Below are static permittivity, maximum zone-centre phonon frequency without LO shift, birefringence and volume per atom of 9 crystals that contain iodine, all computed with r2SCAN using the unnamed code.

\begin{tabular}{lrrrrr}
\hline
crystal & structure & static relative permittivity & max. phonon at Γ, no LO shift (cm⁻¹) & birefringence, extraordinary less ordinary index & volume per atom (Å³) \\
\hline
RbI & rock salt & 4.8 & 74.9 & 0.00 & 50.655 \\
K3I2Cl & P-3m1 & 5.1 & 152.7 & -0.01 & 39.703 \\
AgI & zinc blende & 6.6 & 96.0 & 0.00 & 35.580 \\
InI3O9 & P6\_3 & 6.9 & 841.6 & -0.12 & 16.302 \\
AlI3O9 & P6\_3 & 7.7 & 841.4 & -0.09 & 14.214 \\
GaI3O9 & P6\_3 & 8.1 & 833.0 & -0.10 & 14.733 \\
AcI3 & P6\_3/m & 9.1 & 109.9 & 0.08 & 43.236 \\
BaIF & P4/nmm & 9.2 & 247.9 & -0.04 & 29.362 \\
K2ICl & P4/mmm & 9.7 & 154.0 & -0.01 & 38.736 \\
\hline
\end{tabular}

AcI3 shows the highest birefringence here (0.08), while InI3O9 shows the lowest (-0.12). Broadly, a crystal with a higher maximum zone-centre phonon frequency without LO shift has a lower birefringence. An exception: AcI3 has the higher maximum zone-centre phonon frequency without LO shift (109.9 cm⁻¹ against 74.9 cm⁻¹ for RbI) but a higher birefringence (0.08 against 0.00).